Calculated mean nearest-neighbour distance, electron affinity and minimum direct gap of films that contain thallium

The table below lists the mean nearest-neighbour distance, electron affinity and minimum direct gap of 8 films that contain thallium. All values were calculated with PBE in GPAW 26.7.0.

| crystal | crystal structure | film | mean nearest-neighbour distance (Å) | electron affinity (eV) | minimum direct gap (eV) |
|---|---|---|---|---|---|
| CsTlI2(110) | – | 11 Å, Tl at the surface | 3.56 | 3.044 | 2.8 |
| InTlI2(010) | – | 12 Å, Tl at the surface | 3.37 | 2.619 | 1.6 |
| TlI(001) | – | 8 Å, Tl at the surface | 3.22 | 2.768 | 3.0 |
| Tl3ICl2(11-20) | P-6m2 | 4.6 Å | 3.04 | 2.585 | 3.0 |
| TlAgTe(010) | Pnma | 9.9 Å | 2.91 | 3.494 | 1.2 |
| TlAs(110) | zinc blende | 6.7 Å | 2.73 | 4.442 | 0.4 |
| Tl2AsP(110) | – | 9 Å, P at the surface | 2.66 | 4.566 | 0.4 |
| TaTlS3(010) | Pnma | 7.1 Å | 2.42 | 3.938 | 2.1 |

Crystals with a larger electron affinity mostly have a smaller minimum direct gap, though this is a tendency and not a strict rule. The trend does not hold for CsTlI2(110) and InTlI2(010). The electron affinity is 3.044 eV for CsTlI2(110) and 2.619 eV for InTlI2(010), while the minimum direct gap is 2.8 eV and 1.6 eV respectively, so the minimum direct gap of CsTlI2(110) is larger. Averaged over the 4 crystals that contain iodine, the minimum direct gap is 2.6 eV. For the remaining crystals the mean is 1.0 eV. Compare InTlI2(010) and Tl3ICl2(11-20). Their electron affinities are almost equal, 2.619 eV and 2.585 eV, while the minimum direct gap is 1.6 eV for InTlI2(010) and 3.0 eV for Tl3ICl2(11-20).